Table 1 gives calculated values of minimum direct gaps for 14 crystals of space group Cm that contain arsenic. The calculations used HSE06@PBE and were run in GPAW 26.7.0. The atomic positions and cell shapes had been optimised with PBE in advance. Unlike the other columns, the mean atomic mass comes from the formula alone.

```
crystal,minimum direct gap (eV),mean atomic mass (u)
Al4As3F3,2.73,39
Al5GaAsP5,2.55,36
Al4As3P,2.44,45
Al5GaAs3P3,2.36,44
Al3Ga2As3P2,2.17,51
Al5GaAs6,1.77,55
Ga6AsP5,1.69,54
Ga3As2P,1.32,65
Al2Ga2InAs5,1.19,68
AlGa2As3,1.17,65
Al2Ga5InAs8,0.85,70
Ga5InAs5P,0.80,72
Ca4LiGaAs4,0.80,54
AlGa3SbAs3,0.75,73
```

The data show a tendency for the minimum direct gap and the mean atomic mass to move in opposite directions. A crystal with a larger minimum direct gap mostly has a lower mean atomic mass. The trend does not hold for Al2Ga2InAs5 relative to Ca4LiGaAs4. The minimum direct gap is larger for Al2Ga2InAs5 (1.19 eV) than for Ca4LiGaAs4 (0.80 eV). The mean atomic mass of Al2Ga2InAs5 (68 u) is nonetheless higher than that of Ca4LiGaAs4 (54 u). The 3 crystals that contain indium have a mean minimum direct gap of 0.95 eV. The remaining crystals average 1.80 eV. At 2.73 eV, the minimum direct gap of Al4As3F3 is the largest in the set. At 0.75 eV, that of AlGa3SbAs3 is the smallest.